**Computed outward shift of the neighbours and maximum gap near the Fermi level for point defects in crystals that contain oxygen**

Listed here are 16 point defects in crystals that contain oxygen together with their outward shift of the neighbours and maximum gap near the Fermi level, which were computed with r2SCAN+D3(BJ)-ATM using the unnamed code.

```
crystal      crystal structure                                                                                       defect  mean outward shift of neighbours (Å)  max. gap near the Fermi level (eV)
Zn2CdO3                 P6_3mc                                                   Zn vacancy (site 1 of 2), cell of 47 atoms                                  0.17                               0.486
Mg2BiSb3O12               Cmm2                                                    O vacancy (site 2 of 6), cell of 35 atoms                                  0.02                               0.597
GaInCu2O4                 Pmma                                                   Cu vacancy (site 2 of 2), cell of 31 atoms                                  0.06                               0.959
ScGaCu2O4                P-3m1                                                          Sc-on-Cu antisite, cell of 32 atoms                                  0.12                               1.208
In2O3                     R-3c                                                                  O vacancy, cell of 39 atoms                                 -0.05                               1.415
Ca2VO3                    C2/m                                                                 Ca vacancy, cell of 47 atoms                                  0.14                               1.498
Zn3TeO6                     R3                                                                 Te vacancy, cell of 39 atoms                                  0.24                               1.544
ScAlIn2O6                P-6m2                                                   O vacancy (next to 3 Al), cell of 39 atoms                                  0.05                               1.594
Mg2ZnO3                  P-3m1                                                   O vacancy (next to 6 Mg), cell of 23 atoms                                  0.01                               1.625
Zn2BiSbO6                  R-3                                                          Zn-on-Sb antisite, cell of 40 atoms                                  0.08                               2.024
SiGeSn2O8                   P2                                                          Ge-on-Si antisite, cell of 48 atoms                                  0.08                               2.972
ScZnAlO4                   R3m  O vacancy (next to 1 Al and 3 Zn), −3% biaxial strain in the (0001) plane, cell of 27 atoms                                 -0.13                               3.086
ZrHf2TiO8                P-42m                                                                 Hf vacancy, cell of 47 atoms                                  0.22                               3.137
Ba2TiSnO6                Fm-3m                                                          Sn-on-Ti antisite, cell of 40 atoms                                  0.05                               3.213
Sc2AlInO6                   R3                                                                 In vacancy, cell of 39 atoms                                  0.15                               3.730
Al2O3                     C2/m                                                   Al vacancy (6-fold site), cell of 29 atoms                                  0.20                               5.060
```

Of all the crystals in the table, the Al vacancy in Al2O3 shows the largest maximum gap near the Fermi level (5.060 eV) and the Zn vacancy in Zn2CdO3 the smallest (0.486 eV). No evident connection between the outward shift of the neighbours and the maximum gap near the Fermi level emerges from these data. For the 4 crystals that contain aluminium, the mean maximum gap near the Fermi level comes to 3.367 eV, and for the others to 1.723 eV.